For each of 13 crystals that contain lithium the table gives formation energy, elastic constant C12 and elastic constant C33 from SevenNet-0 calculations run in SevenNet.

| crystal | formation energy (eV/atom) | C12 (GPa) | C33 (GPa) |
|---|---|---|---|
| Li6Tl5Cd (P3m1) | -0.206 | 18.3 | 37.11 |
| LiLa3In4 (I4mm) | -0.496 | 35.9 | 48.87 |
| Li6AlIn5 (P3m1) | -0.248 | 29.5 | 52.59 |
| K5LiF6 (P-3m1) | -2.673 | 42.2 | 57.01 |
| K4LiF5 (R-3m) | -2.669 | 46.0 | 60.02 |
| Li3LaBiP (P3m1) | -0.847 | 27.4 | 77.45 |
| Li3LaSbP (P3m1) | -0.924 | 30.5 | 82.93 |
| Li2SnF6 (P-31m) | -2.721 | 31.5 | 98.87 |
| Li3AsO4 (I4/mmm) | -1.722 | 53.3 | 99.60 |
| Li3LaAsP (P3m1) | -1.020 | 35.5 | 108.12 |
| LiMn6In3Sb3 (P-6m2) | 0.019 | 67.4 | 139.63 |
| Li2NbOsO6 (R3) | -1.924 | 55.3 | 202.27 |
| LiTaO3 (R-3c) | -2.733 | 62.9 | 233.14 |

LiMn6In3Sb3 has the highest elastic constant C12 in the table (67.4 GPa), and Li6Tl5Cd has the lowest elastic constant C12 (18.3 GPa). A higher elastic constant C33 generally goes with a higher elastic constant C12 here, though not in every case. Not every pair fits. Although the elastic constant C33 of Li3LaBiP is higher than that of LiLa3In4 (77.45 GPa, 48.87 GPa), its elastic constant C12, 27.4 GPa, is lower than the 35.9 GPa of LiLa3In4. In the series Li3LaAsP 35.5 GPa, Li3LaSbP 30.5 GPa, Li3LaBiP 27.4 GPa, where one element moves down its group, the elastic constant C12 falls at each step. Although Li2SnF6 and Li3AsO4 almost match in elastic constant C33, at 98.87 GPa and 99.60 GPa, their elastic constants C12 differ clearly, at 31.5 GPa and 53.3 GPa.